# Lattice parameter c, mean nearest-neighbour distance and lattice parameter b of crystals of space group Immm that contain fluorine

The table lists 10 crystals of space group Immm that contain fluorine with their lattice parameter c, mean nearest-neighbour distance and lattice parameter b. All values were calculated with MACE-MPA-0 in MACE.

\begin{tabular}{lrrr}
\hline
crystal & c (Å) & mean nearest-neighbour distance (Å) & b (Å) \\
\hline
MgCd3F8 & 7.20 & 2.13 & 7.1986 \\
MgMn3F8 & 7.00 & 2.09 & 6.9807 \\
MgZn3F8 & 6.77 & 2.04 & 6.7693 \\
CrInF5 & 8.22 & 2.04 & 6.6890 \\
MnAlF5 & 7.72 & 1.86 & 6.4162 \\
CrGaF5 & 7.81 & 1.92 & 6.4040 \\
CrAlF5 & 7.60 & 1.84 & 6.3064 \\
AlFeF5 & 7.57 & 1.84 & 6.3010 \\
AlCoF5 & 7.51 & 1.83 & 6.2599 \\
AlNiF5 & 7.46 & 1.83 & 6.2385 \\
\hline
\end{tabular}

In most cases, a crystal with a larger lattice parameter b also has a larger mean nearest-neighbour distance. This is a tendency, not a law. Among the departures from this tendency is MnAlF5. Its lattice parameter b of 6.4162 Å exceeds the 6.4040 Å of CrGaF5, whereas its mean nearest-neighbour distance (1.86 Å) is smaller than the 1.92 Å found for CrGaF5. In the series CrAlF5 6.3064 Å, CrGaF5 6.4040 Å, CrInF5 6.6890 Å, one element moves down its group. The lattice parameter b rises at each step.